## Net spin moment per atom outside the frozen 4f shells and formation energy across crystals that contain cobalt

The table lists the net spin moment per atom outside the frozen 4f shells and formation energy of 9 crystals that contain cobalt, calculated with PBE in VASP.

```
crystal	structure	net moment per atom, without frozen 4f (μB)	formation energy (eV/atom)
RbNdCoSe3	Cmcm	0.0	-1.39
Nd5CoBi9	P4/n	0.1	-0.48
TbGa3Co2	Cmcm	0.0	-0.45
ErCo4Ge2	P4_2/mnm	0.0	-0.39
HoMn2Co3As3	Cmcm	0.6	-0.38
Tb2AlCo	P6_3cm	0.0	-0.31
SmCo4C	P6/mmm	0.5	-0.12
TmIn7Co2	I4/mmm	0.0	-0.11
LiDyCo	Pnma	0.0	0.01
```

Across the table, the formation energy and the net spin moment per atom outside the frozen 4f shells vary without a clear connection. At 0.01 eV/atom, the formation energy of LiDyCo is the highest in the set. RbNdCoSe3 has the lowest, -1.39 eV/atom.